### Computed lattice parameter c and volume per atom for a set of crystals of space group C2/c

Calculations with HSE06, carried out in VASP 6.6.1, gave the lattice parameter c and volume per atom of 9 crystals of space group C2/c shown in the table.

| crystal | c (Å) | volume per atom (Å³) |
|---|---|---|
| CaSi2O5 | 6.576 | 10.067 |
| LaYSi2O7 | 7.055 | 13.844 |
| Ta2O5 | 5.539 | 12.020 |
| BiO2 | 5.656 | 14.397 |
| SrCa2Te3 | 7.945 | 34.187 |
| LiInSi2O6 | 5.400 | 11.342 |
| CaPb2O5 | 7.714 | 15.523 |
| CaGe2O5 | 6.906 | 11.449 |
| CaSn2O5 | 7.503 | 14.136 |

On the whole, the volume per atom and the lattice parameter c rose together: crystals whose volume per atom was larger mostly also had a larger lattice parameter c. An exception was Ta2O5, whose volume per atom of 12.020 Å³ exceeded the 10.067 Å³ of CaSi2O5, while its lattice parameter c of 5.539 Å was smaller than the 6.576 Å of CaSi2O5. The largest lattice parameter c in the set belonged to SrCa2Te3, at 7.945 Å, while LiInSi2O6 had the smallest lattice parameter c, at 5.400 Å.